**Band gaps for a set of crystals that contain bismuth**

The following table gathers calculated band gaps for 9 crystals that contain bismuth. The calculations were performed in GPAW 26.7.0 at the PBEsol level. All structures had been relaxed beforehand at the r2SCAN level. The mean atomic mass is not a result of the calculations but follows directly from the chemical formula.

```
crystal        structure  mean atomic mass (u)  band gap (eV)
La2AlBiO6          P-6m2                  61.0           2.23
TaBi2SbO8           Pmmm                  70.7           0.77
Sn2Bi2O7           Fd-3m                  69.8           2.60
BiBrO               Pnma                 101.6           2.56
AlFeBi2O6             R3                  59.7           0.72
B12Bi2SbAs3P6         Pm                  45.0           0.22
GeBi2Te2Se2        I-4m2                 129.1           0.00
BiSeI               Pnma                 138.3           1.45
K2SnBiAsS6            P3                  61.2           1.10
```

One looks in vain here for a systematic link between the mean atomic mass and the band gap. Consider TaBi2SbO8 and Sn2Bi2O7. Their mean atomic masses are nearly equal, 70.7 u against 69.8 u, whereas their band gaps, 0.77 eV against 2.60 eV, are not.